Calculated lattice parameter b and lattice parameter c of crystals of space group Cmm2 that contain lead

Consider the following 7 crystals of space group Cmm2 that contain lead. Their lattice parameter b and lattice parameter c were calculated using CP2K 2026.2 at the PBE level, and the results are given in the table. The mean atomic mass is not a result of the calculations. It follows directly from the chemical formula.

```
crystal	b (Å)	c (Å)	mean atomic mass (u)
SiGePb2O8	6.6957	6.34	53.6
Zr3Ge2PbC2	8.6501	6.10	81.3
Hf3Ge2PbC2	8.7255	6.02	114.0
Si5Sn2Pb	8.4428	5.98	73.1
Mo3Ge2PbC2	8.7668	5.79	83.0
Ta3Ge2PbC2	8.8528	5.74	114.9
Si3Ge2PbC2	8.0313	5.48	57.6
```

As a general tendency, where the lattice parameter b is larger, the mean atomic mass is higher too. Compare Mo3Ge2PbC2 with Hf3Ge2PbC2. The lattice parameter b of Mo3Ge2PbC2 is larger (8.7668 Å against 8.7255 Å), while its mean atomic mass is lower (83.0 u against 114.0 u). Splitting the table, the mean lattice parameter b is 7.7233 Å for the 3 crystals that contain silicon and 8.7488 Å for the remaining ones. A near match in lattice parameter b between Mo3Ge2PbC2 and Ta3Ge2PbC2 (8.7668 Å against 8.8528 Å) does not carry over to the mean atomic mass, which is 83.0 u for Mo3Ge2PbC2 and 114.9 u for Ta3Ge2PbC2.